Density and volume per atom for a set of crystals that contain oxygen

I calculated the density and volume per atom of 19 crystals that contain oxygen with PBE+D3(BJ), using VASP, and collected the results in the table below. Note on the mean atomic mass: it is derived from the formula, not from the calculations.

<table>
<tr><th>crystal</th><th>structure</th><th>density (g/cm³)</th><th>mean atomic mass (u)</th><th>volume per atom (Å³)</th></tr>
<tr><td>Al2Te2O</td><td>P-3m1</td><td>5.5</td><td>65</td><td>19.7</td></tr>
<tr><td>PbO</td><td>Pbcm</td><td>9.5</td><td>112</td><td>19.4</td></tr>
<tr><td>SnO</td><td>Pmn2_1</td><td>6.0</td><td>67</td><td>18.5</td></tr>
<tr><td>P2Se2O</td><td>I4/mmm</td><td>4.6</td><td>47</td><td>16.9</td></tr>
<tr><td>La2O3</td><td>P-3m1</td><td>6.7</td><td>65</td><td>16.2</td></tr>
<tr><td>Li3BrO</td><td>Pm-3m</td><td>3.3</td><td>23</td><td>11.8</td></tr>
<tr><td>HfO2</td><td>P2_1/m</td><td>10.1</td><td>70</td><td>11.5</td></tr>
<tr><td>ZrO2</td><td>P4_2/nmc</td><td>6.0</td><td>41</td><td>11.3</td></tr>
<tr><td>ZrO2</td><td>fluorite</td><td>6.2</td><td>41</td><td>11.0</td></tr>
<tr><td>OF3</td><td>Pm-3n</td><td>2.8</td><td>18</td><td>10.8</td></tr>
<tr><td>HfSiO4</td><td>I4_1/amd</td><td>6.9</td><td>45</td><td>10.8</td></tr>
<tr><td>H6C2O</td><td>P1</td><td>0.8</td><td>5</td><td>10.8</td></tr>
<tr><td>ZnGa2O4</td><td>spinel</td><td>6.0</td><td>38</td><td>10.6</td></tr>
<tr><td>SiO2</td><td>CdI2 type</td><td>3.5</td><td>20</td><td>9.5</td></tr>
<tr><td>CoO</td><td>WC type</td><td>6.8</td><td>37</td><td>9.2</td></tr>
<tr><td>CuO</td><td>CsCl type</td><td>7.4</td><td>40</td><td>8.9</td></tr>
<tr><td>C3O</td><td>P4/mmm</td><td>2.6</td><td>13</td><td>8.2</td></tr>
<tr><td>SiO2</td><td>rutile</td><td>4.2</td><td>20</td><td>7.9</td></tr>
<tr><td>LiO</td><td>P6_3/mmc</td><td>2.4</td><td>11</td><td>7.8</td></tr>
</table>

I find the highest density for HfO2 (10.1 g/cm³) and the lowest density for H6C2O (0.8 g/cm³). I see a tendency for crystals with a higher density to have a higher mean atomic mass too, with some exceptions. CoO has a higher density than Al2Te2O (6.8 g/cm³ against 5.5 g/cm³), yet its mean atomic mass is lower (37 u against 65 u). Al2Te2O is the less dense of the two even though its atoms are heavier. The reason is that they take up more room, 19.7 Å³ per atom against 9.2 Å³ for CoO, and density is the mean atomic mass divided by the volume per atom. CuO and SnO also go against the tendency. CuO has the higher density (7.4 g/cm³ against 6.0 g/cm³), yet its mean atomic mass of 40 u is lower than that of SnO, which is 67 u. SnO has heavier atoms than CuO and is still the less dense of the two. This follows from the volumes per atom, 18.5 Å³ for SnO and 8.9 Å³ for CuO: density is mean atomic mass over volume per atom, and the volume difference outweighs the mass difference.